**Band gap and formation energy for a set of crystals of space group P-3m1 that contain oxygen**

The following 10 crystals of space group P-3m1 that contain oxygen were calculated with r2SCAN, using VASP. For each crystal the table shows the band gap and formation energy.

```
crystal     band gap (eV)  formation energy (eV/atom)
Sr3Sc2HfO9            0.0                     -3.2646
BaSr2Fe3O9            0.0                     -2.2636
Ag3Bi2SbO6            0.0                     -0.6524
KAlMo2O8              4.3                     -2.4852
ZnCu2O3               0.0                     -0.8810
Ba8S7O                2.2                     -2.3630
Ba3Sc2HfO9            0.0                     -3.3079
Ba3SrTa2O9            3.9                     -3.3061
Ba3Ti2TaO9            0.0                     -3.4075
Ca3Sc2HfO9            0.0                     -3.1395
```

The formation energy is highest for Ag3Bi2SbO6 (-0.6524 eV/atom) and lowest for Ba3Ti2TaO9 (-3.4075 eV/atom). The formation energy and the band gap do not appear to be related in any clear way for these crystals. Although the formation energy of Sr3Sc2HfO9 (-3.2646 eV/atom) is close to that of Ba3SrTa2O9 (-3.3061 eV/atom), their band gaps differ clearly, at 0.0 eV and 3.9 eV. If we separate out the 3 crystals that contain scandium, their mean formation energy comes to -3.2373 eV/atom, against -2.1941 eV/atom for the rest.